For 8 crystals that contain iron, the maximum zone-centre phonon frequency without LO shift and shear modulus were obtained from SevenNet-l3i5 calculations carried out with SevenNet, and the results are collected in the following table.

```
crystal       structure  max. phonon at Γ, no LO shift (cm⁻¹)  shear modulus (GPa)
CrFeB2           I4_1md                                 756.5               116.93
FeWMoB2            Cmmm                                 570.2               108.40
MnFe2NiB2          Cmm2                                 557.6               100.97
Fe5B2              C2/c                                 638.8                82.51
Fe4Co3               R3                                 264.0                65.10
NbFeSb     half-Heusler                                 218.6                63.95
V6FeAu             Pm-3                                 242.1                50.62
FeCoSn2          P6/mmm                                 236.2                38.95
```

As a rule, those crystals whose maximum zone-centre phonon frequency without LO shift is higher also have a shear modulus that is higher. Not every crystal fits. Fe5B2 has a higher maximum zone-centre phonon frequency without LO shift than FeWMoB2 (638.8 cm⁻¹ against 570.2 cm⁻¹), but a lower shear modulus (82.51 GPa against 108.40 GPa).